The table below lists the minimum direct gap, ionisation energy and electron affinity of 8 films that contain oxygen, all of which were calculated with LDA in CP2K 2026.2. The geometries entering these calculations come from an earlier relaxation with PBE.

| crystal | crystal structure | film | minimum direct gap (eV) | ionisation energy (eV) | electron affinity (eV) |
|---|---|---|---|---|---|
| GeSnO4(100) | P-42_1m | 9.3 Å | 1.2 | 8.220 | 7.015 |
| KIO4(001) | I4_1/a | 13.0 Å | 2.6 | 7.881 | 5.327 |
| TiO2(001) | Pnma | 4.5 Å | 1.9 | 6.582 | 4.644 |
| ZrTiO4(100) | I-4m2 | 3.9 Å | 3.8 | 7.602 | 4.155 |
| MgZnO2(010) | Cm | 6.6 Å | 2.0 | 6.065 | 4.095 |
| ScInO3(0001) | R-3 | 9.7 Å | 2.7 | 6.655 | 3.980 |
| NaVO3(001) | C2/c | 8.4 Å | 2.8 | 6.752 | 3.918 |
| Mg5ZnO6(100) | C2/m | 6.4 Å | 3.0 | 5.317 | 2.467 |

The minimum direct gap ranges from 1.2 eV for GeSnO4(100) up to 3.8 eV for ZrTiO4(100). On the whole, crystals with a larger electron affinity tend to have a smaller minimum direct gap, although the trend is not without exceptions. Against this trend, ZrTiO4(100) combines a larger electron affinity than ScInO3(0001) (4.155 eV versus 3.980 eV) with a minimum direct gap that is larger (3.8 eV versus 2.7 eV). Although the electron affinity of ZrTiO4(100) (4.155 eV) is very close to that of MgZnO2(010) (4.095 eV), the two differ clearly in minimum direct gap, with 3.8 eV against 2.0 eV.